The table covers 6 crystals that contain hafnium. Their densities of states near the Fermi level were not measured but calculated, using rev-vdW-DF2 as implemented in VASP 6.6.1. Relaxed structures were taken from prior PBEsol calculations. The mean atomic mass was worked out from the formula and was not part of the computed results.

| crystal | DOS within 0.2 eV of the Fermi level (states/eV per atom) | mean atomic mass (u) |
|---|---|---|
| HfC (rock salt) | 0.1 | 95 |
| HfTiC2 (P4/mmm) | 0.1 | 63 |
| HfSi (Pnma) | 0.2 | 103 |
| Zr2Hf3N5 (Immm) | 0.3 | 79 |
| ZrHf2MoN4 (P3m1) | 0.4 | 75 |
| Hf2TiTaSi4 (Pm) | 0.4 | 87 |

In this set, the mean atomic mass did not follow the density of states near the Fermi level in any clear way.